**Films that contain copper: work function and surface energy**

The values in the table come from PBEsol calculations in SIESTA and give the work function and surface energy of 20 films that contain copper.

\begin{tabular}{lrrrr}
\hline
crystal & crystal structure & film & work function (eV) & surface energy (J/m²) \\
\hline
SrCu2Sb2(100) & P4/nmm & 4.5 Å & 3.76 & 0.77 \\
CoCuSi2(100) & Pmn2\_1 & 8.5 Å & 4.63 & 2.15 \\
Sr2CuO3(001) & Immm & 18.8 Å & 1.83 & 0.77 \\
Al3Cu(10-10) & P-3m1 & 4.8 Å & 4.10 & 0.93 \\
TaCu(11-20) & R-3m & 5.5 Å & 3.49 & 2.41 \\
MgCuSn(110) & half-Heusler & 10.9 Å & 3.98 & 1.12 \\
CuRuBC(010) & Amm2 & 5.3 Å & 4.92 & 2.29 \\
NiCu3Ag2(100) & C2/m & 11.9 Å & 4.39 & 1.72 \\
Ti2CuRu(110) & P4/mmm & 4.3 Å & 3.80 & 2.30 \\
CuAgRu(100) & I4mm & 5.2 Å & 4.43 & 1.88 \\
LiCuPd2(110) & Heusler & 6.4 Å & 4.47 & 1.60 \\
NiCuAgSn(110) & F-43m & 4.4 Å & 4.20 & 1.28 \\
MgCu(110) & P4mm & 4.4 Å & 3.25 & 1.22 \\
CuW(100) & P4/nmm & 4.8 Å & 3.56 & 3.17 \\
ScInCu2(110) & Heusler & 8.9 Å & 3.79 & 1.69 \\
CuAu5Sn6(100) & C2/m & 19.8 Å & 4.56 & 0.93 \\
Cu2Rh(001) & I4/mmm & 21.8 Å & 4.37 & 2.22 \\
Al5Cu3Ru2(100) & C2/m & 12.1 Å & 4.43 & 2.47 \\
TlCu2Se2(101) & I4/mmm & 3.7 Å & 5.12 & 0.53 \\
Zr2Cu(110) & C2/m & 9.0 Å & 2.93 & 2.07 \\
\hline
\end{tabular}

Across the table, the work function gives no clear indication of the surface energy. For the crystals that contain ruthenium, 4 in number, the mean surface energy is 2.23 J/m², while the remaining crystals average 1.54 J/m². CuW(100) has the highest surface energy in the table, 3.17 J/m², and TlCu2Se2(101) has the lowest, 0.53 J/m².